We calculate the minimum optical phonon frequency, volume per atom and formation energy of 15 crystals with the half-Heusler structure with r2SCAN, running VASP, and collect the results in this table. We derive the mean atomic mass from the chemical formula, not from the calculations.

\begin{tabular}{lrrrr}
\hline
crystal & min. optical phonon at Γ (cm⁻¹) & volume per atom (Å³) & mean atomic mass (u) & formation energy (eV/atom) \\
\hline
CePdSn & 109 & 24.9 & 121.75 & -0.845 \\
MgAgSb & 134 & 23.0 & 84.64 & -0.270 \\
MgAuSn & 133 & 22.2 & 113.33 & -0.481 \\
ZrIrSb & 170 & 21.2 & 135.07 & -1.131 \\
HfIrSb & 163 & 20.8 & 164.16 & -1.073 \\
HfAlAu & 163 & 20.2 & 134.15 & -0.618 \\
LuNiSb & 162 & 20.2 & 118.47 & -0.964 \\
NbRuSb & 187 & 19.5 & 105.25 & -0.535 \\
TiIrSb & 193 & 19.3 & 120.62 & -0.959 \\
HfPtGe & 172 & 19.2 & 148.73 & -1.092 \\
NbRhGe & 202 & 17.5 & 89.48 & -0.667 \\
NbRhSi & 249 & 16.9 & 74.63 & -0.737 \\
LuNiP & 205 & 16.5 & 88.21 & -1.040 \\
NbCoSi & 290 & 14.6 & 59.97 & -0.642 \\
VFeP & 308 & 12.4 & 45.92 & -0.648 \\
\hline
\end{tabular}

The minimum optical phonon frequency ranges from 109 cm⁻¹ for CePdSn to 308 cm⁻¹ for VFeP. As a rule, though not without exceptions, the volume per atom is smaller where the minimum optical phonon frequency is higher.

Compare ZrIrSb with LuNiSb: ZrIrSb has a higher minimum optical phonon frequency (170 cm⁻¹ against 162 cm⁻¹), and still its volume per atom is larger (21.2 Å³ against 20.2 Å³). The 4 crystals that contain niobium have a mean minimum optical phonon frequency of 232 cm⁻¹. The others average 174 cm⁻¹.